Summary of elastic constant C11, mean nearest-neighbour distance, elastic constant C13 and elastic constant C33 for crystals of space group R-3m that contain copper

The table below lists the elastic constant C11, mean nearest-neighbour distance, elastic constant C13 and elastic constant C33 of 12 crystals of space group R-3m that contain copper, as calculated with EAM in LAMMPS 22 Jul 2025.

```
crystal,C11 (GPa),mean nearest-neighbour distance (Å),C13 (GPa),C33 (GPa)
Ni5Cu3,289.9,2.511,85,307.8
NiCu2Pt,246.3,2.528,95,252.0
Co3Ni3Cu2,219.6,2.454,56,260.4
Ta7Cu6,209.2,2.596,86,201.8
AlNi2Cu4Pt,200.9,2.494,51,216.3
Al2Cu3Pt3,193.4,2.526,105,270.9
Co2Cu2Ag,189.2,2.534,86,237.6
CoCu2Ag,177.5,2.561,86,226.1
Cu3Ag2,157.5,2.619,84,198.9
AlCu2Ag,136.1,2.608,64,125.7
Al3Cu4,118.9,2.616,63,136.3
Al2Cu3Ag3,107.7,2.594,62,136.3
```

At 2.619 Å, the mean nearest-neighbour distance of Cu3Ag2 is the largest in this set. That of Co3Ni3Cu2, at 2.454 Å, is the smallest. The data indicate that mean nearest-neighbour distance and elastic constant C33 tend to move in opposite directions. A larger mean nearest-neighbour distance is mostly accompanied by a lower elastic constant C33.

The tendency is not followed by NiCu2Pt and AlNi2Cu4Pt. Here NiCu2Pt has the larger mean nearest-neighbour distance, 2.528 Å compared with 2.494 Å, while its elastic constant C33 of 252.0 GPa is higher than the value of 216.3 GPa for AlNi2Cu4Pt. Another case of this kind is found in Ni5Cu3 and Co3Ni3Cu2. The mean nearest-neighbour distance of Ni5Cu3, 2.511 Å, is larger than that of Co3Ni3Cu2, 2.454 Å. Nevertheless, the elastic constant C33 of Ni5Cu3 (307.8 GPa) is higher than that of Co3Ni3Cu2 (260.4 GPa).